# Crystals of space group C222 that contain silicon, with band gap and lattice parameter b

Listed: band gap and lattice parameter b of 7 crystals of space group C222 that contain silicon, computed with r2SCAN+SOC in the unnamed plane-wave code. The mean atomic mass column is fixed by composition and is not a result of the calculations.

```
crystal   mean atomic mass (u)  band gap (eV)  b (Å)
TiSi2O6                   22.2            4.7   9.41
ZrSi2O6                   27.0            5.6   9.91
TiV2Si6                   35.4            0.0   7.94
HfSi2O6                   36.7            5.5   9.82
TiNb2Si6                  44.7            0.0   8.27
TiMo2Si6                  45.4            0.0   8.05
TiTa2Si6                  64.3            0.0   8.24
```

Where the band gap is larger, the lattice parameter b is usually larger as well. For the series TiSi2O6 9.41 Å, ZrSi2O6 9.91 Å, HfSi2O6 9.82 Å, one element moves down its group each time. The lattice parameter b changes direction along the way.